**Calculated volume per atom and density of crystals that contain selenium**

The volume per atom and density of 10 crystals that contain selenium were computed with UPET 0.3.1, using PET-OMat-S+D3(BJ), and are shown in the following table. Mind that the mean atomic mass is not calculated here. It is fixed by the chemical formula.

| crystal | mean atomic mass (u) | volume per atom (Å³) | density (g/cm³) |
|---|---|---|---|
| WSeS (R3m) | 98.3 | 18.68 | 8.74 |
| Bi4TeSe5 (C2/m) | 135.8 | 29.25 | 7.71 |
| BiSbSe3 (Cc) | 113.5 | 26.85 | 7.02 |
| Sb2TeSe2 (R3m) | 105.8 | 28.11 | 6.25 |
| MgHgSe2 (Pm) | 95.7 | 27.59 | 5.76 |
| Rb2Pd3Se4 (Fddd) | 89.6 | 26.18 | 5.68 |
| Sn2Se3S (P3m1) | 84.4 | 24.83 | 5.65 |
| ZnCd3Se3S (Pm) | 83.9 | 26.16 | 5.33 |
| GaCuSeS (Cc) | 61.1 | 19.96 | 5.08 |
| Ca2SeSO6 (Pmn2_1) | 28.7 | 14.19 | 3.36 |

The volume per atom ranges from 14.19 Å³ for Ca2SeSO6 to 29.25 Å³ for Bi4TeSe5. In most cases, the crystals with a larger volume per atom are also those with a higher mean atomic mass.

One exception is ZnCd3Se3S. Its volume per atom is larger than that of WSeS (26.16 Å³ against 18.68 Å³), and still its mean atomic mass, at 83.9 u, is lower than that of WSeS, at 98.3 u. The mean volume per atom is 20.76 Å³ for the 5 crystals that contain sulfur and 27.60 Å³ for all others.